### Calculated mean nearest-neighbour distance and density for crystals that contain oxygen

We used MACE 0.3.16 with MACE-MPA-0 to calculate the mean nearest-neighbour distance and density of 7 crystals that contain oxygen. The table shows what came out.

```
crystal    structure  mean nearest-neighbour distance (Å)  density (g/cm³)
CaSO3           Pnma                                1.720              2.8
Li3AsO4       Pmn2_1                                1.824              3.0
SiO2            Pbcn                                1.779              4.2
LiNb2AgO6         R3                                2.003              5.1
Pa4S7O         P-43m                                2.736              7.4
FeRuPb2O6      Fm-3m                                2.142              8.7
CrAuO2          R-3m                                2.054              9.1
```

The largest mean nearest-neighbour distance we found belongs to Pa4S7O, at 2.736 Å. The smallest belongs to CaSO3, at 1.720 Å. Crystals with a higher density mostly also have a larger mean nearest-neighbour distance. This does not hold for CrAuO2 and Pa4S7O, though: the density of CrAuO2 is higher (9.1 g/cm³ compared with 7.4 g/cm³), yet its mean nearest-neighbour distance is smaller than that of Pa4S7O (2.054 Å compared with 2.736 Å).